## Crystals of two elements: Young's modulus, maximum zone-centre phonon frequency without LO shift and volume per atom

The rows hold 19 crystals of two elements. Their Young's modulus, maximum zone-centre phonon frequency without LO shift and volume per atom are calculated values, obtained with SevenNet-0 in SevenNet. The mean atomic mass is not a calculated result. It follows from the formula.

| crystal | structure | Young's modulus (GPa) | mean atomic mass (u) | max. phonon at Γ, no LO shift (cm⁻¹) | volume per atom (Å³) |
|---|---|---|---|---|---|
| Ta6Nb | R-3 | 32 | 168 | 128.7 | 18.3 |
| NiW3 | Fm-3m | 123 | 153 | 147.2 | 15.0 |
| CaTe3 | P4/mmm | 39 | 106 | 149.8 | 32.7 |
| NbAs | I4_1md | 126 | 84 | 216.9 | 18.0 |
| In3Cu5 | P-6m2 | 42 | 83 | 210.9 | 16.4 |
| GaAs | zinc blende | 69 | 72 | 217.2 | 23.8 |
| TaB2 | P6_3/mmc | 336 | 68 | 826.3 | 9.9 |
| CoGe | P2_13 | 121 | 66 | 272.7 | 12.6 |
| Ga4Ni3 | C2/m | 77 | 65 | 265.1 | 14.5 |
| CoCu7 | P-6m2 | 79 | 63 | 246.1 | 12.8 |
| CoCu | CsCl type | 123 | 61 | 239.0 | 11.5 |
| Co5Cu3 | R-3m | 138 | 61 | 264.3 | 11.4 |
| MnFe5 | C2/m | 135 | 56 | 239.6 | 11.3 |
| WB3 | R-3m | 309 | 54 | 888.1 | 9.3 |
| MgSe | wurtzite | 52 | 52 | 280.8 | 27.0 |
| Nb2S5 | I4/mmm | 55 | 49 | 489.1 | 34.5 |
| AlCu | R-3m | 86 | 45 | 317.2 | 13.7 |
| NiB | CsCl type | 115 | 35 | 301.8 | 7.9 |
| Si3C | R3m | 118 | 24 | 682.7 | 14.5 |

Crystals with a higher Young's modulus tend to have a smaller volume per atom. NbAs breaks the tendency. With 126 GPa, its Young's modulus is higher than the 79 GPa of CoCu7. Its volume per atom of 18.0 Å³ is larger than the 12.8 Å³ of CoCu7. A further exception: Co5Cu3 has a higher Young's modulus than NiB (138 GPa vs. 115 GPa), but its volume per atom is larger (11.4 Å³ vs. 7.9 Å³). The Young's modulus ranges from 32 GPa for Ta6Nb to 336 GPa for TaB2.